For 8 point defects in crystals that contain bromine I computed distance to the site's neighbours and change in volume per atom at the PBE+D3(BJ) level in GPAW. The table gives the values.

| crystal | crystal structure | defect | mean distance to neighbours (Å) | change in volume (%) |
|---|---|---|---|---|
| PdBr2 | C2/c | 12.5% Te | 2.557 | −6.25 |
| Ru2Br5Cl | Amm2 | 5% S | 2.209 | −0.55 |
| VInP2Br2 | P-6m2 | 25% Si | 2.464 | −0.05 |
| TiBrN | Pmmn | 25% S | 2.447 | −2.42 |
| Mg2IBr3 | P3m1 | Au-doped, cell of 24 atoms | 2.781 | 0.41 |
| ZrBr3 | P6_3/mcm | 16.7% Ti | 2.622 | −0.52 |
| GaSBr | Pmmn | Te-doped, cell of 24 atoms | 2.672 | −0.27 |
| Al2Se2BrCl | Pmm2 | 25% Sb, −1.2% biaxial strain in the (001) plane | 2.679 | 3.14 |

- Of all the crystals, Au-doped Mg2IBr3 has the largest distance to the site's neighbours, at 2.781 Å, and Ru2Br5Cl with 5% S has the smallest, at 2.209 Å.
- As a rule, the change in volume per atom is larger where the distance to the site's neighbours is larger, though not in every case.
- An exception is PdBr2 with 12.5% Te: its distance to the site's neighbours (2.557 Å) is larger than that of Ru2Br5Cl with 5% S (2.209 Å), yet its change in volume per atom (−6.25 %) is smaller than that of Ru2Br5Cl with 5% S (−0.55 %).